The table lists the electron affinity and minimum direct gap of 7 films with (110) faces, all calculated with LDA in VASP 6.6.1. Structure relaxation was done first, with PBEsol, and the values here build on those structures.

| crystal | crystal structure | film | electron affinity (eV) | minimum direct gap (eV) |
|---|---|---|---|---|
| MgO(110) | rock salt | 11.9 Å | 2.854 | 2.117 |
| TiC(110) | zinc blende | 10.0 Å | 3.679 | 0.425 |
| SrO(110) | rock salt | 5.4 Å | 2.160 | 0.999 |
| GeSe2(110) | I-42d | 10.2 Å | 4.890 | 1.358 |
| AlGaO3(110) | C2/m | 11.6 Å | 4.307 | 1.951 |
| CuCl(110) | zinc blende | 5.6 Å | 4.137 | 1.709 |
| SiGe(110) | zinc blende | 7.9 Å, H-capped | 3.551 | 1.145 |

Sorting by electron affinity does not put the minimum direct gap in any recognisable order. The 3 crystals that contain oxygen have a mean minimum direct gap of 1.689 eV. For the others it is 1.159 eV.